**Overview of density and volume per atom in crystals of space group F-43m**

The values below are density and volume per atom of 10 crystals of space group F-43m, computed with PBE as implemented in VASP 6.6.1. The mean atomic mass requires no calculation beyond the formula itself.

| crystal | density (g/cm³) | volume per atom (Å³) | mean atomic mass (u) |
|---|---|---|---|
| MgTiTlAg | 8.123 | 19.6 | 96.11 |
| CaY4CdSe8 | 4.477 | 30.2 | 81.42 |
| SiSnSe4 | 2.015 | 63.6 | 77.11 |
| Li2GaIr | 8.528 | 13.4 | 68.96 |
| LiAlIr4O8 | 9.677 | 11.4 | 66.49 |
| CsRbW4O12 | 6.710 | 15.8 | 63.65 |
| CsKLiLaCl6 | 2.841 | 31.0 | 53.06 |
| Cu2S | 5.954 | 14.8 | 53.05 |
| BaSeO4 | 4.050 | 19.2 | 46.72 |
| ZnBe4Pd | 5.831 | 9.9 | 34.64 |

The volume per atom ranges from 9.9 Å³ for ZnBe4Pd to 63.6 Å³ for SiSnSe4. The volume per atom generally runs against the density: a higher density mostly comes with a smaller volume per atom. The tendency does not hold for MgTiTlAg and ZnBe4Pd. With 8.123 g/cm³ against 5.831 g/cm³, MgTiTlAg leads in density, while its volume per atom of 19.6 Å³ is larger than the 9.9 Å³ of ZnBe4Pd. Although MgTiTlAg has more volume per atom than ZnBe4Pd, its density is higher. Its mean atomic mass of 96.11 u, compared with 34.64 u for ZnBe4Pd, accounts for this, as density equals mean atomic mass over volume per atom. For the 3 crystals that contain selenium, the mean volume per atom comes to 37.7 Å³. The remaining crystals average 16.6 Å³.